Comparison of crystals that contain indium by effective electron mass, effective hole mass and minimum direct gap

Calculated values of effective electron mass, effective hole mass and minimum direct gap for 9 crystals that contain indium are collected in the table. All calculations used AM05 and were run in VASP.

```
crystal           electron mass (mₑ)  hole mass (mₑ)  minimum direct gap (eV)
NbInPb2O6 (Amm2)                 0.8             0.7                    2.915
YAlInN3 (P3m1)                   0.4             0.7                    1.913
InPS4 (I-4)                      0.4             0.9                    2.532
YAlIn2O6 (R3)                    0.3             2.0                    2.477
Y2ScInN4 (P2/m)                  0.3             0.4                    0.710
YAl2InN4 (Cm)                    0.2             1.6                    2.006
AlGaInP3 (P3m1)                  0.1             0.2                    1.141
Ga3In2P5 (R3m)                   0.1             0.2                    0.846
AlGaIn2N4 (Cm)                   0.1             0.3                    0.595
```

NbInPb2O6 has the largest minimum direct gap in the table, at 2.915 eV, and AlGaIn2N4 the smallest, at 0.595 eV. Crystals with a larger minimum direct gap tend to have a larger effective electron mass as well.

One departure from this trend concerns YAlIn2O6 and YAlInN3. Although the minimum direct gap of YAlIn2O6 is larger (2.477 eV versus 1.913 eV), its effective electron mass is smaller (0.3 mₑ versus 0.4 mₑ). Comparing AlGaInP3 with Y2ScInN4 gives a further deviation, since AlGaInP3 combines the larger minimum direct gap (1.141 eV, against 0.710 eV for Y2ScInN4) with the smaller effective electron mass (0.1 mₑ, against 0.3 mₑ). The 3 crystals that contain gallium have a mean minimum direct gap of 0.861 eV, the others one of 2.092 eV.